We calculated the change in volume per atom and distance to the site's neighbours of 11 point defects in crystals that contain calcium with MACE-MPA-0+D3(BJ) in MACE, and the results are listed below.

| crystal | crystal structure | defect | change in volume (%) | mean distance to neighbours (Å) |
|---|---|---|---|---|
| CaGe2O5 | P-1 | 10% Se | 8.969 | 2.415 |
| SrCa2F6 | I4/mmm | 10% In | 0.370 | 2.442 |
| Ca3SnO | Pm-3m | As-doped, cell of 40 atoms | −0.872 | 3.399 |
| Ca2Ga2O5 | Ima2 | P-doped, cell of 36 atoms | 6.569 | 2.271 |
| CaZrO3 | cubic perovskite | 25% Nb | −2.278 | 2.007 |
| CaZn2P2 | C2/m | 12.5% Si, +1.5% biaxial strain in the (11-20) plane | 0.420 | 2.451 |
| CaMgO2 | R-3m | Li-doped, cell of 28 atoms | −1.305 | 2.311 |
| CsCaH3 | R-3m | Na-doped, −1% biaxial strain in the (111) plane, cell of 35 atoms | 0.987 | 2.320 |
| Ca2NCl | R-3m | Si-doped, cell of 28 atoms | 5.910 | 2.723 |
| CaMg4O5 | R-3m | 6.67% P | 5.842 | 2.386 |
| SrCaF4 | R-3m | Ag-doped, −1.5% biaxial strain in the (0001) plane, cell of 24 atoms | 0.551 | 2.423 |

The distance to the site's neighbours ranges from 2.007 Å for CaZrO3 with 25% Nb up to 3.399 Å for As-doped Ca3SnO. For these crystals, the distance to the site's neighbours and the change in volume per atom appear to vary independently of each other. With distance to the site's neighbours values of 2.386 Å and 2.423 Å, CaMg4O5 with 6.67% P and Ag-doped SrCaF4 are hard to tell apart, but their change in volume per atom of 5.842 % and 0.551 % sets them clearly apart.